### Calculated density and volume per atom for crystals of three elements

Here we collect 15 crystals of three elements. For each, the density and volume per atom were calculated with PET-OMat-S, using UPET.

| crystal | structure | density (g/cm³) | volume per atom (Å³) |
|---|---|---|---|
| Mg3SeS2 | P31m | 2.5 | 24.3 |
| RbGaS2 | C2/c | 3.0 | 30.5 |
| Ga2BP3 | I-4m2 | 3.9 | 17.5 |
| MgCd5S6 | Cm | 4.2 | 25.6 |
| Si5Ge2Sn3 | Cm | 4.2 | 25.1 |
| Si4GeSn5 | R3m | 4.6 | 28.2 |
| Li2LaIn | Heusler | 4.9 | 22.6 |
| CaNi2Ge2 | I4/mmm | 6.0 | 16.8 |
| Zr3HfSe8 | R-3m | 6.7 | 22.4 |
| V3Ga2N | P4_132 | 7.1 | 12.0 |
| Zr2HfN3 | C2/m | 9.3 | 12.0 |
| Hf3Ti2Ga3 | P6_3/mcm | 9.5 | 18.3 |
| Fe2Ni9Pt | P-3m1 | 10.1 | 11.4 |
| HfPbN2 | P4/nmm | 10.5 | 16.4 |
| HfTa3C4 | P4/mmm | 13.9 | 11.5 |

Among these crystals, HfTa3C4 has the highest density, at 13.9 g/cm³, and Mg3SeS2 the lowest density, at 2.5 g/cm³. There is a general tendency for the volume per atom to be smaller in crystals whose density is higher. Not every pair follows this. Although Si4GeSn5 has a higher density than Mg3SeS2 (4.6 g/cm³ against 2.5 g/cm³), its volume per atom is larger (28.2 Å³ against 24.3 Å³). Why is Si4GeSn5 denser than Mg3SeS2 when its volume per atom is larger? Density is the mean atomic mass over the volume per atom, and the mean atomic mass of Si4GeSn5 is 77.9 u, against 36.0 u for Mg3SeS2. The heavier atoms fully account for the higher density.